The work function and density of states near the Fermi level given here for 9 films with (11-20) faces are computed values. They come from RPBE calculations carried out with VASP. The atomic positions and cell shapes were taken from a prior PBEsol relaxation.

| crystal | crystal structure | film | work function (eV) | DOS within 0.2 eV of the Fermi level (states/eV per atom) |
|---|---|---|---|---|
| LiIr(11-20) | WC type | 7.9 Å | 3.4 | 0.787 |
| TaNbC2(11-20) | P-6m2 | 9.1 Å | 3.8 | 0.557 |
| TaNbCN(11-20) | R3m | 9.4 Å | 3.7 | 0.450 |
| Zr3Hf(11-20) | P-6m2 | 4.8 Å | 3.1 | 1.567 |
| RhRu(11-20) | WC type | 5.4 Å | 4.4 | 1.827 |
| MoP(11-20) | WC type | 8.0 Å | 4.4 | 0.882 |
| TaSiC2(11-20) | R3m | 9.6 Å | 3.8 | 0.239 |
| TiTaC2(11-20) | R-3m | 9.3 Å | 3.8 | 0.376 |
| CdSnAs2(11-20) | R-3m | 6.0 Å | 4.0 | 0.738 |

The density of states near the Fermi level of RhRu(11-20) is the highest in this set, at 1.827 states/eV per atom. At the other end, TaSiC2(11-20) has a density of states near the Fermi level of 0.239 states/eV per atom. Within this set, the density of states near the Fermi level does not follow the work function in any evident way.